14 crystals that contain boron, each with its band gap and formation energy. The numbers come from my r2SCAN+rVV10 calculations in VASP 6.6.1.

| crystal | structure | band gap (eV) | formation energy (eV/atom) |
|---|---|---|---|
| GaBN2 | Amm2 | 3.18 | −0.699 |
| InBAsN | Amm2 | 1.23 | −0.195 |
| AlBSbAs | P3m1 | 0.76 | −0.030 |
| Ga3B3P2N4 | P3m1 | 0.00 | −0.350 |
| In3B3PN5 | P3m1 | 0.00 | −0.028 |
| AlBP2 | P-3m1 | 0.00 | 0.109 |
| VBC2 | P6_3mc | 0.00 | 0.341 |
| GaBP2 | P-3m1 | 0.00 | 0.250 |
| LiB | P6_3/mmc | 0.00 | −0.216 |
| ScBN2 | P-3m1 | 0.00 | −0.244 |
| Ga3B3SbN5 | P3m1 | 0.00 | −0.464 |
| AlBAsN | P3m1 | 0.00 | −0.350 |
| Mo3B2 | P4/mbm | 0.00 | −0.407 |
| InBPN | Pmm2 | 0.00 | 0.541 |

Of all entries, InBPN has the highest formation energy (0.541 eV/atom) and GaBN2 the lowest (−0.699 eV/atom). In this table the band gap does not follow the formation energy in any clear way. Averaged over the 5 crystals that contain phosphorus, the formation energy is 0.104 eV/atom. For the others it is −0.252 eV/atom.